### Crystals that contain ruthenium, calculated formation energies

Calculated values (PBE, VASP 6.6.1) of the formation energies are tabulated for 11 crystals that contain ruthenium. The mean atomic mass requires no calculation beyond the formula.

\begin{tabular}{lrr}
\hline
crystal & formation energy (eV/atom) & mean atomic mass (u) \\
\hline
Al12Ni2Rh6IrRu3 (Fmm2) & -0.92 & 65 \\
CoNiPdRuSi8 (R3m) & -0.34 & 46 \\
V2Ga2FeRu3 (Pn-3m) & -0.38 & 75 \\
Ru2W (P-3m1) & 0.21 & 129 \\
Sr2FeRuO6 (Fm-3m) & -1.90 & 43 \\
TiAgRu2 (I-4m2) & 0.08 & 89 \\
RuW3 (P2/m) & 0.14 & 163 \\
Hf2TiRuN4 (Pmmm) & -1.17 & 70 \\
ScAl2RuO6 (R3) & -2.46 & 30 \\
TiCoRu3Si10 (R3m) & -0.32 & 46 \\
ScNbRu2Si2 (Pmn2\_1) & -0.77 & 66 \\
\hline
\end{tabular}

The formation energy ranges from −2.46 eV/atom for ScAl2RuO6 to 0.21 eV/atom for Ru2W. Where the formation energy is higher, the mean atomic mass is mostly higher too. CoNiPdRuSi8 and Hf2TiRuN4 run against this. CoNiPdRuSi8 has the higher formation energy (−0.34 eV/atom against −1.17 eV/atom), but its mean atomic mass, 46 u, is lower than the 70 u of Hf2TiRuN4.